Crystals that contain gallium: elastic constant C11 and density of states near the Fermi level

The table below lists the elastic constant C11 and density of states near the Fermi level of 11 crystals that contain gallium, all calculated with PBEsol in VASP.

```
crystal        structure  C11 (GPa)  DOS within 0.2 eV of the Fermi level (states/eV per atom)
GaCuS2              R-3m        103                                                      0.378
GaInSbAs            P3m1         94                                                      0.119
GaAlAs2             R-3m        112                                                      0.500
SrGa2Pt3          P6/mmm        229                                                      0.260
VGa2              P6/mmm        152                                                      0.725
TaGa3         Cu3Au type        120                                                      0.638
Ga3InSb2As2         P3m1         99                                                      0.036
GaNi3         Cu3Au type        267                                                      0.941
GaBi         zinc blende         61                                                      0.107
GaIn2P3            P-3m1        133                                                      0.491
Hf2Ga             I4/mcm        190                                                      0.907
```

A higher density of states near the Fermi level mostly goes together with a higher elastic constant C11 in this table, although some crystals depart from this. One departure from the rule is found in TaGa3, whose density of states near the Fermi level of 0.638 states/eV per atom is higher than the 0.260 states/eV per atom of SrGa2Pt3, while its elastic constant C11 of 120 GPa is lower than the 229 GPa of SrGa2Pt3. Of all the crystals in the table, GaNi3 has the highest elastic constant C11, 267 GPa, and GaBi the lowest, 61 GPa.